# Computed effective hole mass, effective electron mass and minimum direct gap for a set of crystals that contain aluminium

For 14 crystals that contain aluminium I computed the effective hole mass, effective electron mass and minimum direct gap with r2SCAN+D3(BJ) in GPAW 26.7.0. The table gives the results. Before these calculations, the structures were relaxed with PBEsol. The mean atomic mass is taken from the formula and is not an output of the calculations.

```
crystal             hole mass (mₑ)  mean atomic mass (u)  electron mass (mₑ)  minimum direct gap (eV)
AlGa3Sb2As2 (Pmm2)            0.11                  78.7               0.136                     0.53
Al2Ga2SbAs3 (Amm2)            0.18                  67.5               0.152                     0.75
AlGa7As5P3 (Cm)               0.19                  61.4               0.123                     1.47
Al2InAs3 (I-4m2)              0.21                  65.6               0.100                     1.61
AlGa5P6 (P3m1)                0.25                  46.8               0.334                     2.19
Al2SbAs (P3m1)                0.27                  62.7               0.136                     0.78
AlBAsN (R3m)                  0.30                  31.7               0.352                     1.03
Al3AsP2 (P3m1)                0.34                  36.3               0.324                     2.90
InAlN2 (Pmc2_1)               0.58                  42.5               0.201                     1.80
GaAlN2 (Pmc2_1)               0.62                  31.2               0.259                     3.67
AlN (wurtzite)                0.70                  20.5               0.309                     4.91
AlIn3O6 (Cm)                  1.45                  46.7               0.227                     1.89
LiAlO2 (R-3m)                 1.73                  16.5               0.520                     7.52
AlGa3O6 (Cm)                  3.39                  33.2               0.294                     3.48
```

AlGa3O6 has the largest effective hole mass in the table (3.39 mₑ), and AlGa3Sb2As2 has the smallest effective hole mass (0.11 mₑ). Broadly, the effective hole mass falls as the mean atomic mass rises across the table, though not in every case. AlIn3O6 and AlBAsN go against this. AlIn3O6 has the higher mean atomic mass of the two (46.7 u against 31.7 u), but its effective hole mass of 1.45 mₑ is larger than the 0.30 mₑ of AlBAsN. The mean effective hole mass is 2.19 mₑ for the 3 crystals that contain oxygen and 0.34 mₑ for the remaining ones.